We calculated density, volume per atom and minimum direct gap for 11 crystals of three elements with MS1 in VASP, and the results are collected in the table below. The average atomic mass needs no calculation of this kind, since the formula fixes it.

| crystal | structure | density (g/cm³) | volume per atom (Å³) | minimum direct gap (eV) | mean atomic mass (u) |
|---|---|---|---|---|---|
| Hf3GeO8 | Pmmm | 8.6 | 11.79 | 2.02 | 61.3 |
| Mg3ZnTe4 | P-43m | 4.1 | 32.75 | 2.34 | 81.1 |
| Si3GeO8 | Pmmm | 4.8 | 8.23 | 4.69 | 23.7 |
| BeGeN2 | I-42d | 5.0 | 9.16 | 3.81 | 27.4 |
| TiCdN2 | I-42d | 5.6 | 14.06 | 2.85 | 47.1 |
| BeCd3S4 | I-42m | 4.4 | 22.29 | 2.18 | 59.3 |
| SrAg2S2 | P-3m1 | 5.4 | 22.54 | 1.23 | 73.5 |
| SrAg2Se2 | P-3m1 | 6.1 | 24.93 | 0.87 | 92.3 |
| SrAg2Te2 | P-3m1 | 6.4 | 29.10 | 1.10 | 111.7 |
| LiMgP | half-Heusler | 1.9 | 17.74 | 3.46 | 20.7 |
| Mg3BN3 | P4/mmm | 2.8 | 10.70 | 0.84 | 18.0 |

- The largest volume per atom in the table belongs to Mg3ZnTe4, at 32.75 Å³, and the smallest to Si3GeO8, at 8.23 Å³.
- In most cases a larger volume per atom goes along with a higher mean atomic mass.
- LiMgP and Hf3GeO8 are a case where it does not hold. LiMgP has 17.74 Å³ for volume per atom and Hf3GeO8 has 11.79 Å³, yet the mean atomic mass of LiMgP is lower, at 20.7 u against 61.3 u.
- If we split the table, the 3 crystals that contain germanium come to 9.73 Å³ on average for volume per atom, and the remaining ones to 21.76 Å³.
- Going down the group in the series SrAg2S2 22.54 Å³, SrAg2Se2 24.93 Å³, SrAg2Te2 29.10 Å³, the volume per atom rises at every step.